# The formation energy, density and lattice parameter a of crystals with the cubic perovskite structure that contain iodine compared

For this exercise we take 6 crystals with the cubic perovskite structure that contain iodine and tabulate their formation energy, density and lattice parameter a, values that were calculated with PET-MAD-S 1.6 using UPET 0.3.1.

| crystal | formation energy (eV/atom) | density (g/cm³) | a (Å) |
|---|---|---|---|
| CsGeI3 | -1.069 | 4.641 | 5.942 |
| CsPbI3 | -1.320 | 4.681 | 6.347 |
| RbPbI3 | -1.244 | 4.424 | 6.323 |
| RbGeI3 | -1.006 | 4.342 | 5.907 |
| KGeI3 | -0.956 | 3.993 | 5.894 |
| TlPbI3 | -0.759 | 5.359 | 6.262 |

The formation energy ranges from -1.320 eV/atom for CsPbI3 up to -0.759 eV/atom for TlPbI3. The lattice parameter a and the formation energy tend to move in opposite directions: where the lattice parameter a is larger, the formation energy is usually lower. One exception is TlPbI3 compared with RbGeI3. Its lattice parameter a of 6.262 Å exceeds the 5.907 Å of RbGeI3, while its formation energy of -0.759 eV/atom is higher than the -1.006 eV/atom of RbGeI3.